# Table of density, volume per atom and lattice parameter b for crystals of space group Imma that contain sulfur

For 7 crystals of space group Imma that contain sulfur, the density, volume per atom and lattice parameter b were calculated with PBEsol. The program used was SIESTA 5.4.2. The table below shows the results.

| crystal | density (g/cm³) | volume per atom (Å³) | b (Å) |
|---|---|---|---|
| ZrHfSi2S2 | 6.575 | 16.42 | 4.9604 |
| VSnS4 | 3.946 | 20.90 | 7.5866 |
| PdMoS4 | 4.800 | 19.06 | 7.1992 |
| PdWS4 | 6.039 | 19.18 | 7.2389 |
| PdReS4 | 6.131 | 19.00 | 7.1310 |
| HfSnS4 | 5.185 | 22.71 | 7.3306 |
| TiSnS4 | 3.847 | 21.21 | 7.3753 |

Of all crystals in the table, VSnS4 has the largest lattice parameter b and ZrHfSi2S2 the smallest. As a rule of thumb for this table, the larger the lattice parameter b, the larger the volume per atom. Not every pair of crystals follows it. The tendency does not hold for VSnS4 and HfSnS4. For VSnS4, the lattice parameter b is 7.5866 Å and the volume per atom is 20.90 Å³. For HfSnS4, they are 7.3306 Å and 22.71 Å³. So VSnS4 has the larger lattice parameter b but the smaller volume per atom.